Here are band gap and formation energy for 12 crystals of space group P-3m1. None of these are measured. They were calculated with r2SCAN+D3(BJ) in GPAW 26.7.0. Mean atomic mass comes from the formula alone. No calculation is needed.

```
crystal    mean atomic mass (u)  band gap (eV)  formation energy (eV/atom)
PtTeSe                      134            0.0                      -0.408
Pt2TeSe3                    126            0.0                      -0.415
BiS                         121            0.0                      -0.393
TaPtSe4                     115            0.0                      -0.655
CuI                          95            2.1                      -0.343
Mo2TeSe3                     93            0.3                      -0.631
TaWS4                        82            0.0                      -1.132
SbS                          77            0.0                      -0.246
TaNbS4                       67            0.0                      -1.288
TiReS4                       60            0.0                      -0.946
MoO2                         43            0.0                      -1.672
TiAs2O6F2                    30            2.9                      -1.986
```

Mean atomic mass and formation energy tend to go together. Where the mean atomic mass is higher, the formation energy is usually higher too. Pt2TeSe3 and SbS are one exception. The mean atomic mass of Pt2TeSe3 is higher (126 u against 77 u). But its formation energy is lower (-0.415 eV/atom against -0.246 eV/atom). The formation energy ranges from -1.986 eV/atom for TiAs2O6F2 to -0.246 eV/atom for SbS.